Crystals of space group Cmmm that contain nickel: maximum zone-centre phonon frequency without LO shift, bulk modulus and volume per atom

For 9 crystals of space group Cmmm that contain nickel we calculated the maximum zone-centre phonon frequency without LO shift, bulk modulus and volume per atom with EAM in LAMMPS. The values are set out in the following table.

| crystal | max. phonon at Γ, no LO shift (cm⁻¹) | bulk modulus (GPa) | volume per atom (Å³) |
|---|---|---|---|
| Co3Ni2Pd5 | 257.09 | 176.49 | 13.2 |
| Ni5Pd2Pt | 269.51 | 179.79 | 12.3 |
| Fe2CoNi2Pt3 | 259.91 | 195.95 | 12.2 |
| NiCu7 | 285.97 | 136.36 | 11.7 |
| Fe14CoNi | 318.85 | 170.46 | 11.7 |
| Fe5Co4Ni | 316.81 | 175.39 | 11.4 |
| CoNiCu2 | 306.38 | 146.25 | 11.4 |
| FeNi9Pt2 | 305.02 | 196.44 | 11.2 |
| CoNi2Cu | 315.13 | 168.08 | 11.2 |

The highest maximum zone-centre phonon frequency without LO shift belongs to Fe14CoNi (318.85 cm⁻¹) and the lowest to Co3Ni2Pd5 (257.09 cm⁻¹). Broadly, volume per atom and maximum zone-centre phonon frequency without LO shift move in opposite directions: where the volume per atom is larger, the maximum zone-centre phonon frequency without LO shift is usually lower. Fe14CoNi and FeNi9Pt2 are an exception: the volume per atom of Fe14CoNi is larger (11.7 Å³ against 11.2 Å³), but its maximum zone-centre phonon frequency without LO shift of 318.85 cm⁻¹ is higher than that of FeNi9Pt2 (305.02 cm⁻¹).